Values of band gaps are given for 10 crystals of three elements. They were obtained from PBEsol calculations run in Quantum ESPRESSO. All calculations use structures previously relaxed with PBE. Mean atomic mass: computed from the formula, independent of the calculations.

```
crystal	structure	band gap (eV)	mean atomic mass (u)
BaNiS2	P4/nmm	0.000	65.04
HfIrSi2	Pmn2_1	0.000	106.72
Al2RhIr	P4/mmm	0.000	87.27
ZrNbC2	R-3m	0.000	52.04
Ge3SnO8	Pmmm	0.685	38.72
TaSbO5	Cmcm	1.002	54.67
Zr2N2O	I4/mmm	1.521	45.29
Na4LiH5	I4/mmm	3.465	10.39
Zr3HfO8	P-42m	4.091	48.35
CaMgF4	Pmn2_1	6.180	23.40
```

A larger band gap mostly goes with a lower mean atomic mass in these crystals. Counter to this, Zr3HfO8 combines a larger band gap than Ge3SnO8 (4.091 eV against 0.685 eV) with a higher mean atomic mass (48.35 u against 38.72 u).